For 12 films that contain tungsten, the table gives the mean nearest-neighbour distance and work function as calculated with PBEsol. The calculations were run in VASP.

| crystal | crystal structure | film | mean nearest-neighbour distance (Å) | work function (eV) |
|---|---|---|---|---|
| TaW2Mo3(010) | Cmm2 | 6.7 Å | 2.6832 | 4.9 |
| W3Mo(010) | P2_1/m | 6.7 Å | 2.6687 | 4.9 |
| W3Mo2(010) | Fmmm | 6.7 Å | 2.6659 | 4.9 |
| ReW3Mo2(001) | – | 13 Å, Re at the surface | 2.6649 | 5.0 |
| TaW2Mo(001) | C2/c | 4.5 Å | 2.6030 | 4.7 |
| AgW4(110) | I4/mmm | 4.6 Å | 2.5204 | 4.9 |
| Cr3Co5W2(110) | – | 9 Å, W at the surface | 2.4432 | 4.7 |
| W2MoN3(11-20) | P-6m2 | 5.7 Å | 2.0785 | 4.5 |
| WMo3N2(100) | Imm2 | 6.3 Å | 2.0624 | 4.1 |
| TaWO4(010) | Cmmm | 10.6 Å | 1.9672 | 4.6 |
| IrWO4(010) | Cmmm | 13.4 Å | 1.9579 | 4.9 |
| TiWO4(100) | Pmn2_1 | 7.1 Å | 1.8776 | 3.7 |

The two ends of the mean nearest-neighbour distance column are TaW2Mo3(010), whose value of 2.6832 Å is the largest, and TiWO4(100), whose value of 1.8776 Å is the smallest. In this table, a larger mean nearest-neighbour distance mostly goes along with a larger work function.

This does not hold for TaW2Mo(001) and IrWO4(010). Although TaW2Mo(001) has the larger mean nearest-neighbour distance of the two (2.6030 Å against 1.9579 Å), its work function is smaller, at 4.7 eV against 4.9 eV. A further exception concerns TaW2Mo3(010) and ReW3Mo2(001). TaW2Mo3(010) has the larger mean nearest-neighbour distance of the two (2.6832 Å against 2.6649 Å), yet its work function of 4.9 eV is smaller than the 5.0 eV of ReW3Mo2(001).